The table covers 6 crystals of four elements. Their formation energy, maximum zone-centre phonon frequency without LO shift and minimum optical phonon frequency were obtained from calculations with LDA in VASP 6.6.1.

```
crystal             formation energy (eV/atom)  max. phonon at Γ, no LO shift (cm⁻¹)  min. optical phonon at Γ (cm⁻¹)
GaInBiAs (P3m1)                          -0.06                                 239.7                               28
AlCd2AuSe4 (I-42m)                       -0.49                                 343.9                               17
YInAg2S4 (I-4)                           -0.85                                 323.6                               28
K2PtSeS (Pmmm)                           -0.99                                 347.3                               38
CaZr2PbO6 (Pmm2)                         -3.21                                 774.5                               33
TlBiTeSe (R3m)                           -0.33                                 127.8                               53
```

Crystals with a higher formation energy tend to have a lower maximum zone-centre phonon frequency without LO shift. GaInBiAs has a higher formation energy than TlBiTeSe, -0.06 eV/atom against -0.33 eV/atom, but a higher maximum zone-centre phonon frequency without LO shift, 239.7 cm⁻¹ against 127.8 cm⁻¹. This runs against the trend. Of all entries, the formation energy is highest for GaInBiAs, at -0.06 eV/atom, and lowest for CaZr2PbO6, at -3.21 eV/atom.